## Table of Fermi velocity, net spin moment per atom and lattice parameter a for crystals of the CsCl type

We calculate the Fermi velocity, net spin moment per atom and lattice parameter a of 13 crystals of the CsCl type with WC, using GPAW, and collect the results in the table below.

```json
[
  {"crystal": "FeRu", "mean Fermi velocity (×10⁵ m/s)": 4.065, "net moment per atom (μB)": 1.4, "a (Å)": 2.9263},
  {"crystal": "TiCu", "mean Fermi velocity (×10⁵ m/s)": 2.909, "net moment per atom (μB)": 0.4, "a (Å)": 3.0459},
  {"crystal": "FePd", "mean Fermi velocity (×10⁵ m/s)": 2.829, "net moment per atom (μB)": 1.7, "a (Å)": 3.0121},
  {"crystal": "CoSn", "mean Fermi velocity (×10⁵ m/s)": 2.365, "net moment per atom (μB)": 0.3, "a (Å)": 3.1103},
  {"crystal": "CoRu", "mean Fermi velocity (×10⁵ m/s)": 3.204, "net moment per atom (μB)": 0.8, "a (Å)": 2.8962},
  {"crystal": "CoGe", "mean Fermi velocity (×10⁵ m/s)": 3.171, "net moment per atom (μB)": 0.3, "a (Å)": 2.8927},
  {"crystal": "MnRu", "mean Fermi velocity (×10⁵ m/s)": 5.009, "net moment per atom (μB)": 1.5, "a (Å)": 2.9601},
  {"crystal": "MgMn", "mean Fermi velocity (×10⁵ m/s)": 2.735, "net moment per atom (μB)": 1.5, "a (Å)": 3.1475},
  {"crystal": "CoAg", "mean Fermi velocity (×10⁵ m/s)": 3.041, "net moment per atom (μB)": 0.8, "a (Å)": 3.0188},
  {"crystal": "FeCo", "mean Fermi velocity (×10⁵ m/s)": 3.448, "net moment per atom (μB)": 2.2, "a (Å)": 2.8115},
  {"crystal": "FeRh", "mean Fermi velocity (×10⁵ m/s)": 3.028, "net moment per atom (μB)": 2.1, "a (Å)": 2.9792},
  {"crystal": "TiCo", "mean Fermi velocity (×10⁵ m/s)": 3.198, "net moment per atom (μB)": 0.3, "a (Å)": 2.9465},
  {"crystal": "MnFe", "mean Fermi velocity (×10⁵ m/s)": 3.174, "net moment per atom (μB)": 1.5, "a (Å)": 2.7855}
]
```

As a rule, where the Fermi velocity is higher, the lattice parameter a is smaller. The tendency does not hold for MnRu and MnFe. With 5.009 ×10⁵ m/s against 3.174 ×10⁵ m/s, MnRu has the higher Fermi velocity, yet its lattice parameter a (2.9601 Å) is larger than that of MnFe (2.7855 Å). The Fermi velocity ranges from 2.365 ×10⁵ m/s for CoSn to 5.009 ×10⁵ m/s for MnRu.